# Crystals of space group P6_3mc that contain tellurium, with calculated effective hole mass and band gap

The table listed the effective hole mass and band gap of 7 crystals of space group P6_3mc that contain tellurium, calculated with r2SCAN in the unnamed plane-wave code. The mean atomic mass came from the formula alone and needed no calculation.

```
crystal   hole mass (mₑ)  mean atomic mass (u)  band gap (eV)
MgZn2Te3             0.3                    90           1.90
LaTeF                0.9                    95           1.86
ZnTe                 0.2                    96           1.79
Zn3CdTe4             0.3                   102           1.59
Zn3PbTe4             0.6                   114           0.68
BiTeF                0.5                   119           1.51
Zn2HgTe3             0.2                   119           0.69
```

The table showed a tendency for crystals of larger band gap to have a lower mean atomic mass. An exception was BiTeF: its band gap of 1.51 eV was larger than the 0.68 eV of Zn3PbTe4, yet its mean atomic mass, 119 u, was higher than that of Zn3PbTe4, 114 u. MgZn2Te3 showed the largest band gap in the table (1.90 eV), while the smallest band gap, 0.68 eV, was found for Zn3PbTe4.